# Band gaps calculated for crystals that contain oxygen

Listed below are the band gaps of 9 crystals that contain oxygen. The values were calculated with SIESTA 5.4.2 at the PBEsol+D3(BJ) level. Structural relaxation was performed separately, using HSE06, before the properties were computed. The mean atomic mass is not a calculated result but follows directly from the chemical formula.

```
crystal                    band gap (eV)  mean atomic mass (u)
Ba4BiPO (I4mm)                       0.8                   115
KTlO (C2/m)                          1.1                    86
ZnSnO3 (R3c)                         1.4                    46
LaLuAl2O6 (P4/mmm)                   3.2                    46
LaAlO3 (R-3c)                        3.9                    43
LaAlO3 (cubic perovskite)            3.4                    43
SnSiO4 (Pmma)                        2.3                    35
SnSiO4 (F-43m)                       2.9                    35
MgSiO3 (Cmcm)                        5.0                    20
```

The largest band gap is found for MgSiO3 (5.0 eV), the smallest for Ba4BiPO (0.8 eV). In most cases, the mean atomic mass is lower where the band gap is larger. One counterexample is found in LaLuAl2O6, whose band gap is larger than that of SnSiO4 (Pmma) (3.2 eV against 2.3 eV) while its mean atomic mass is higher (46 u against 35 u). The 3 crystals that contain lanthanum show a mean band gap of 3.5 eV, compared with 2.2 eV for the remaining ones.